Consider the following 9 crystals of space group P3m1. Their isotopically pure lattice thermal conductivity at 300 K and transverse speed of sound were calculated using the unnamed code at the PBEsol level, and the results are given in the table. The mean atomic mass listed here is fixed by the formula and is not part of the computed data.

| crystal | lattice thermal conductivity at 300 K, single isotopes (W/(m K)) | mean atomic mass (u) | transverse speed of sound (km/s) |
|---|---|---|---|
| MgCd5Te4Se2 | 3.4 | 105 | 1.6 |
| Ga5InSb6 | 11.2 | 99 | 2.2 |
| AlGaInSb3 | 12.6 | 96 | 2.2 |
| Ga4In2Sb3As3 | 13.4 | 92 | 2.3 |
| Cd2HgS3 | 3.1 | 87 | 1.7 |
| InCuSe2 | 4.8 | 84 | 1.8 |
| Ga6Sb2AsP3 | 16.7 | 69 | 2.9 |
| Si5Sn | 41.3 | 43 | 3.8 |
| Si11Ge | 60.7 | 32 | 4.8 |

The transverse speed of sound is highest for Si11Ge (4.8 km/s) and lowest for MgCd5Te4Se2 (1.6 km/s). Crystals with a higher isotopically pure lattice thermal conductivity at 300 K tend, on the whole, to have a higher transverse speed of sound as well. Compare MgCd5Te4Se2 with Cd2HgS3: MgCd5Te4Se2 has the higher isotopically pure lattice thermal conductivity at 300 K, 3.4 W/(m K) as against 3.1 W/(m K), and yet its transverse speed of sound (1.6 km/s) is lower than that of Cd2HgS3 (1.7 km/s).